The following table gives calculated mean nearest-neighbour distance and density for 10 crystals that contain carbon. The calculations used PET-MAD-S 1.6 and were carried out with UPET 0.3.1. Unlike the other columns, the mean atomic mass is obtained from the formula alone.

<table>
<tr><th>crystal</th><th>structure</th><th>mean atomic mass (u)</th><th>mean nearest-neighbour distance (Å)</th><th>density (g/cm³)</th></tr>
<tr><td>HfC</td><td>NiAs type</td><td>95.3</td><td>2.3691</td><td>11.9</td></tr>
<tr><td>Hf2CN</td><td>Pnnm</td><td>95.7</td><td>2.2666</td><td>13.2</td></tr>
<tr><td>Sc2Zn2P2C</td><td>P-6m2</td><td>42.1</td><td>2.2415</td><td>4.1</td></tr>
<tr><td>HfTi2CN2</td><td>I4/mmm</td><td>52.4</td><td>2.1280</td><td>8.2</td></tr>
<tr><td>TiC</td><td>P6_3mc</td><td>29.9</td><td>2.0602</td><td>4.1</td></tr>
<tr><td>NbMo2CN2</td><td>Pm</td><td>54.1</td><td>2.0409</td><td>8.0</td></tr>
<tr><td>SiPbC2</td><td>P6_3mc</td><td>64.8</td><td>1.9757</td><td>7.6</td></tr>
<tr><td>ZrSi4C5</td><td>P3m1</td><td>26.4</td><td>1.9161</td><td>3.8</td></tr>
<tr><td>Ge2C3</td><td>R-3m</td><td>36.3</td><td>1.7594</td><td>5.6</td></tr>
<tr><td>Si3Ge2C7</td><td>Cm</td><td>26.1</td><td>1.7118</td><td>3.8</td></tr>
</table>

Across the table, the mean atomic mass mostly rises with the mean nearest-neighbour distance, though not in every case. One case that departs from this is Sc2Zn2P2C, whose mean nearest-neighbour distance of 2.2415 Å exceeds the 1.9757 Å of SiPbC2, while its mean atomic mass of 42.1 u is lower than the 64.8 u of SiPbC2. The data set includes crystals that exist only on paper. Whether each of them can be made is not something these calculations reveal.